Point defects in crystals that contain oxygen: change in volume per atom, distance to the site's neighbours and maximum atomic spin moment

Listed here are 8 point defects in crystals that contain oxygen and their change in volume per atom, distance to the site's neighbours and maximum atomic spin moment, each value calculated by the unnamed code with PBEsol.

| crystal | crystal structure | defect | change in volume (%) | mean distance to neighbours (Å) | max. spin moment of an atom (μB) |
|---|---|---|---|---|---|
| HfO2 | Pbca | N-doped, cell of 48 atoms | 0.3 | 2.1939 | 0.484 |
| Nb2O5 | C2/c | Pt-doped, cell of 28 atoms | −1.1 | 1.9658 | 0.276 |
| TaInO4 | P2/c | 3.12% P | 2.3 | 2.4345 | 0.388 |
| SrCuO2 | P4/mmm | Fe-doped, cell of 32 atoms | 0.2 | 1.8537 | 2.547 |
| MgZnO2 | Pmc2_1 | Cu-doped, cell of 32 atoms | −0.1 | 1.9803 | 0.580 |
| MgZn7O8 | Amm2 | 4.17% N | 0.1 | 1.9468 | 0.301 |
| BiFeO3 | R3c | In-doped, cell of 40 atoms | 2.7 | 2.1494 | 3.622 |
| KPd2O3 | R-3m | Sr-doped, cell of 48 atoms | −0.7 | 2.5541 | 0.157 |

A larger maximum atomic spin moment generally goes with a larger change in volume per atom here, though not in every case. Fe-doped SrCuO2 and TaInO4 with 3.12% P go against this: Fe-doped SrCuO2 has the larger maximum atomic spin moment (2.547 μB against 0.388 μB) but the smaller change in volume per atom (0.2 % against 2.3 %). The largest maximum atomic spin moment belongs to In-doped BiFeO3 (3.622 μB), the smallest maximum atomic spin moment to Sr-doped KPd2O3 (0.157 μB).